**Calculated bulk modulus, volume per atom and Poisson's ratio for crystals of space group P3m1**

What follows is a table of 17 crystals of space group P3m1, each given with its bulk modulus, volume per atom and Poisson's ratio. None of these figures was measured: they come from calculations with PBEsol, carried out in VASP.

\begin{tabular}{lrrr}
\hline
crystal & bulk modulus (GPa) & volume per atom (Å³) & Poisson's ratio \\
\hline
Cs3BiSbBr9 & 11.85 & 37.4 & 0.2766 \\
Ca2BiCl & 27.66 & 34.2 & 0.3587 \\
Cd2PI & 28.27 & 31.0 & 0.3733 \\
BeCd2Te3 & 44.95 & 30.1 & 0.3304 \\
In4SbAs3 & 51.12 & 29.8 & 0.3054 \\
Ga5InSb6 & 49.61 & 29.6 & 0.2651 \\
Al3Bi2As & 49.74 & 28.8 & 0.2833 \\
SiGe2Sn3 & 52.64 & 28.1 & 0.2778 \\
Ga2BiAs & 51.28 & 27.0 & 0.2879 \\
GaIn2AsP2 & 65.77 & 24.5 & 0.2835 \\
MgZnSe2 & 55.09 & 24.3 & 0.3443 \\
GaIn2P3 & 70.63 & 23.6 & 0.2793 \\
MgZnCd4S6 & 62.60 & 23.5 & 0.3650 \\
Zn4TeSeS2 & 65.73 & 22.1 & 0.3092 \\
Mg2Zn2SeS3 & 63.98 & 21.7 & 0.3419 \\
AlB3P4 & 126.53 & 13.4 & 0.2150 \\
Hf2TiC2N & 263.23 & 11.2 & 0.1998 \\
\hline
\end{tabular}

The volume per atom ranges from 11.2 Å³ for Hf2TiC2N to 37.4 Å³ for Cs3BiSbBr9. Broadly speaking, volume per atom and bulk modulus move in opposite directions in this table. The tendency does not hold everywhere. For GaIn2AsP2, the volume per atom is 24.5 Å³, above the 23.5 Å³ of MgZnCd4S6, but the bulk modulus of GaIn2AsP2, 65.77 GPa, is higher than that of MgZnCd4S6, 62.60 GPa. Those 4 crystals that contain bismuth average 31.9 Å³ in volume per atom, while the remaining ones average 24.1 Å³.